**Zinc vacancies in crystals that contain aluminium: calculated outward shift of the neighbours and maximum shift of a host atom**

The following table reports calculated values of the outward shift of the neighbours and maximum shift of a host atom for 7 zinc vacancies in crystals that contain aluminium, obtained at the PBEsol level in VASP.

| crystal | crystal structure | defect | mean outward shift of neighbours (Å) | max. shift of a host atom (Å) |
|---|---|---|---|---|
| ZnAlInO4 | Imma | Zn vacancy, cell of 27 atoms | 0.1 | 0.219 |
| Sc2ZnAl | Heusler | Zn vacancy, cell of 31 atoms | -0.1 | 0.075 |
| ZnAl2S4 | spinel | Zn vacancy, cell of 27 atoms | 0.0 | 0.042 |
| ZnAl2O4 | spinel | Zn vacancy, cell of 27 atoms | 0.1 | 0.092 |
| Zn2AlGa3O8 | R-3m | Zn vacancy, cell of 27 atoms | 0.1 | 0.096 |
| Zn2Al3GaO8 | Cm | Zn vacancy (site 1 of 2), cell of 27 atoms | 0.1 | 0.128 |
| Zn3AlInO6 | R3m | Zn vacancy (site 2 of 3), cell of 32 atoms | 0.3 | 0.316 |

On the whole, the maximum shift of a host atom and the outward shift of the neighbours rise together: where the maximum shift of a host atom is larger, the outward shift of the neighbours is usually larger too. One pair that goes against it is the Zn vacancy in Sc2ZnAl and the Zn vacancy in ZnAl2S4. Although the Zn vacancy in Sc2ZnAl has the larger maximum shift of a host atom, 0.075 Å compared with 0.042 Å, its outward shift of the neighbours of -0.1 Å is smaller than the 0.0 Å of the Zn vacancy in ZnAl2S4.